On the density and Young's modulus of crystals that contain oxygen

Each of the 8 crystals that contain oxygen in the table has been treated with MACE-MPA-0 in MACE, and the density and Young's modulus given there are the results of these calculations.

| crystal | density (g/cm³) | Young's modulus (GPa) |
|---|---|---|
| YAlO3 (Cc) | 3.6 | 101.5 |
| MgZnO2 (P-4m2) | 4.1 | 117.0 |
| Li4TaNb3O12 (R3) | 5.1 | 142.9 |
| LaTiSO2 (P4/mmm) | 5.5 | 142.5 |
| Y2GaInO6 (P-6m2) | 5.5 | 166.6 |
| KNaTaAsO6 (F-43m) | 5.9 | 293.9 |
| Sr2HfTiO6 (P4mm) | 6.2 | 203.3 |
| Ba2SrRu3O9 (P4/mmm) | 6.8 | 159.2 |

Broadly speaking, Young's modulus and density move together: the crystals whose Young's modulus is higher mostly show a higher density. The tendency is not without exceptions. Thus KNaTaAsO6 has a higher Young's modulus than Ba2SrRu3O9 (293.9 GPa against 159.2 GPa), yet its density is lower: 5.9 g/cm³ compared with 6.8 g/cm³. No crystal in the table exceeds Ba2SrRu3O9 in density (6.8 g/cm³), and none falls below YAlO3 (3.6 g/cm³).